Scope: 11 crystals of space group Amm2 that contain oxygen. Quantities: density and volume per atom. Method: PET-MAD-S 1.6, run in UPET. The mean atomic mass is not a calculated result. It follows from the chemical formula.

| crystal | density (g/cm³) | mean atomic mass (u) | volume per atom (Å³) |
|---|---|---|---|
| HfTiSn2O6 | 6.823 | 56.0 | 13.62 |
| CaTiO3 | 3.895 | 27.2 | 11.59 |
| BaSrZr2O6 | 5.749 | 50.3 | 14.54 |
| ZrHf2TiO8 | 7.916 | 52.0 | 10.91 |
| Zr2TiPb3O9 | 7.912 | 66.4 | 13.93 |
| MgCd3O4 | 5.625 | 53.2 | 15.70 |
| Ba3ZrTi2O9 | 6.085 | 49.5 | 13.52 |
| TaSbO5 | 6.620 | 54.7 | 13.71 |
| Li8SiGeO8 | 2.855 | 15.8 | 9.18 |
| Li8GeSnO8 | 3.454 | 20.8 | 10.01 |
| MgSiSnO5 | 4.679 | 31.4 | 11.14 |

Sorting by volume per atom shows a tendency: a larger volume per atom is usually paired with a higher mean atomic mass. The tendency does not hold for BaSrZr2O6 and HfTiSn2O6. Although BaSrZr2O6 has the larger volume per atom, 14.54 Å³ against 13.62 Å³, its mean atomic mass of 50.3 u is lower than the 56.0 u of HfTiSn2O6. The volume per atom ranges from 9.18 Å³ for Li8SiGeO8 to 15.70 Å³ for MgCd3O4.